## Table of net spin moments per atom for crystals that contain oxygen

Calculations with PBE in SIESTA gave the net spin moments per atom of 10 crystals that contain oxygen. The table shows the results. Before these calculations, the structures were relaxed with a different method, PBEsol. The mean atomic mass is set by the formula of each crystal. The calculations do not affect it.

```
crystal                net moment per atom (μB)  mean atomic mass (u)
Ba2Mn2Bi2O (P6_3/mmc)                      1.39                   117
La2TiGaO6 (P4/mmm)                         0.07                    49
CuRh2O4 (spinel)                           0.12                    48
Sr2NbRuO6 (P4/mcc)                         0.06                    47
HfTiNb2O8 (Pmmm)                           0.04                    45
TiNb2MoO8 (Pmmm)                           0.11                    38
MnZnO2 (Cm)                                0.00                    38
GeFe2O4 (spinel)                           1.14                    35
CaNi4O8 (R-3m)                             0.13                    31
MnAl2O4 (spinel)                           0.71                    25
```

Ba2Mn2Bi2O has the largest net spin moment per atom in the table, 1.39 μB. MnZnO2 has the smallest, 0.00 μB. The net spin moment per atom and the mean atomic mass appear unrelated in this table. The 3 crystals that contain manganese have a mean net spin moment per atom of 0.70 μB. The others have a mean of 0.24 μB.